The table lists the volume per atom and density of states near the Fermi level of 13 crystals that contain titanium, calculated with SCAN in VASP 6.6.1.

```
crystal            structure  volume per atom (Å³)  DOS within 0.2 eV of the Fermi level (states/eV per atom)
TiGa2                 P6/mmm                 15.32                                                      0.711
TiAlPt2               P4/mmm                 14.30                                                      0.607
TiVMoN3                 P3m1                  9.35                                                      0.486
TiTaSi2                 Pmmm                 14.97                                                      0.477
Ti4InGeC2              P-6m2                 14.04                                                      0.386
ZrTi2N3                P-3m1                 10.33                                                      0.358
HfTiAl4                F-43m                 16.34                                                      0.343
TiRe2Mo              Heusler                 14.84                                                      0.289
Hf2TiNb2C5              I4mm                 11.42                                                      0.257
TiPbS3      cubic perovskite                 21.33                                                      0.227
Ba2TiNbO6              Fm-3m                 13.37                                                      0.222
Ca2TiNbO6             P4/mmm                 12.12                                                      0.192
TiN                      R3m                  9.60                                                      0.172
```

Here volume per atom and density of states near the Fermi level vary without a clear connection. For the 3 crystals that contain niobium, the mean density of states near the Fermi level is 0.224 states/eV per atom, against 0.406 states/eV per atom for the others.